# Calculated effective electron mass, effective hole mass and band gap of crystals of space group Cmc2_1

Calculations with PBEsol in VASP 6.6.1 provided the effective electron mass, effective hole mass and band gap of 9 crystals of space group Cmc2_1, which are listed in the table below.

| crystal | electron mass (mₑ) | hole mass (mₑ) | band gap (eV) |
|---|---|---|---|
| Zn2CdTe3 | 0.08 | 0.20 | 1.027 |
| Zn2CdS3 | 0.15 | 0.39 | 1.698 |
| MgCd2Se2S | 0.14 | 0.38 | 1.372 |
| K2S3 | 0.56 | 2.17 | 1.243 |
| Zn2CdSe3 | 0.08 | 0.23 | 0.960 |
| CsRbS3 | 0.67 | 2.94 | 1.367 |
| Sr2ZnAsP | 0.14 | 0.28 | 0.527 |
| Ba2CaAs2 | 0.35 | 0.42 | 0.788 |
| Sr2YInSe5 | 0.20 | 0.52 | 1.262 |

The 4 crystals that contain cadmium have a mean effective electron mass of 0.11 mₑ, while the others average 0.38 mₑ. Crystals with a larger effective electron mass tend to have a larger effective hole mass as well. The comparison of Ba2CaAs2 with Sr2YInSe5 departs from the trend: the effective electron mass is 0.35 mₑ for Ba2CaAs2 and 0.20 mₑ for Sr2YInSe5, but the effective hole mass is 0.42 mₑ and 0.52 mₑ, so Ba2CaAs2 has the smaller value. With PBEsol, calculated band gaps usually fall below measured values.